## Calculated Poisson's ratio, minimum direct gap and shear modulus of crystals that contain cadmium

For 12 crystals that contain cadmium, the table gives Poisson's ratio, minimum direct gap and shear modulus as calculated with r2SCAN in VASP.

```
crystal             Poisson's ratio  minimum direct gap (eV)  shear modulus (GPa)
HgCdTe2 (P-4m2)                0.34                      0.3                   14
Cd4TeS3 (P3m1)                 0.37                      0.3                   16
SrCd2Sb2 (P-3m1)               0.29                      0.4                   21
Cd2HgSeS2 (P3m1)               0.37                      0.4                   16
Ga2CdGeAs4 (I-42m)             0.26                      0.4                   39
CdTe (P3_121)                  0.32                      0.7                   18
SrCdO2 (P4/mmm)                0.27                      0.8                   61
Cd4Te3Se (P-4m2)               0.35                      1.0                   14
CdTe (wurtzite)                0.35                      1.2                   14
CdGeN2 (I-42d)                 0.30                      1.2                   73
CaCd2P2 (P-3m1)                0.25                      1.3                   37
CdSiP2 (I-42d)                 0.28                      1.6                   43
```

As a rule, where the shear modulus is higher, the Poisson's ratio is lower. Exceptions exist. For CdGeN2, the shear modulus is 73 GPa and the Poisson's ratio 0.30, for CaCd2P2 they are 37 GPa and 0.25, so the shear modulus of CdGeN2 is higher while its Poisson's ratio is higher. The mean Poisson's ratio is 0.35 among the 5 crystals that contain tellurium and 0.29 among the rest.